Listed below are 6 point defects in crystals that contain selenium with their change in volume per atom and distance to the site's neighbours, all calculated with rev-vdW-DF2 in CP2K.

| crystal | crystal structure | defect | change in volume (%) | mean distance to neighbours (Å) |
|---|---|---|---|---|
| SnPbTeSe | R3m | 25% Cl | 1.094 | 3.1598 |
| W4SeS7 | P3m1 | 14.3% Cl | 0.654 | 2.5899 |
| ZrSnSe4 | P-3m1 | 11.1% In | 0.001 | 2.8083 |
| ZrTaSe4 | C2/c | 16.7% Al | -0.295 | 2.5858 |
| HfSeS | Cm | 11.1% N | -1.584 | 2.0397 |
| HfPt3Te4Se4 | P3m1 | P-doped, cell of 36 atoms | -1.835 | 2.3807 |

In general, a larger change in volume per atom goes with a larger distance to the site's neighbours in this table. For W4SeS7 with 14.3% Cl (change in volume per atom 0.654 %, distance to the site's neighbours 2.5899 Å) and ZrSnSe4 with 11.1% In (change in volume per atom 0.001 %, distance to the site's neighbours 2.8083 Å), the tendency fails: the larger change in volume per atom belongs to W4SeS7 with 14.3% Cl, yet its distance to the site's neighbours is smaller. Among all entries, SnPbTeSe with 25% Cl shows the largest change in volume per atom (1.094 %) and P-doped HfPt3Te4Se4 the smallest (-1.835 %).